Below are minimum direct gap and effective hole mass of 12 sheets that contain oxygen. All values were calculated with r2SCAN+D3(BJ) in VASP.

```
crystal	form	minimum direct gap (eV)	hole mass (mₑ)
LuBiS2O	2 layers	0.77	0.09
ZnSn5O6	2 layers	1.88	1.33
Cu2SO4	3 layers	1.90	6.06
MgSn5O6	2 layers	1.91	0.98
MgMn2O8	single layer	2.07	2.05
PtO2	3 layers	2.32	1.97
Sn2O3	2 layers	2.35	1.22
ZnSn3O4	single layer	2.97	4.99
MgCdH4O4	2 layers	3.18	1.12
MgH2O2	single layer	4.02	1.13
CaH2O2	3 layers	4.47	1.28
SbPO4	single layer	5.15	1.35
```

Of all crystals here, Cu2SO4 has the largest effective hole mass and LuBiS2O the smallest. In this table the effective hole mass and the minimum direct gap show no clear relation. For ZnSn5O6 and SbPO4 the effective hole mass is close, 1.33 mₑ and 1.35 mₑ, while the minimum direct gap is clearly apart, 1.88 eV and 5.15 eV.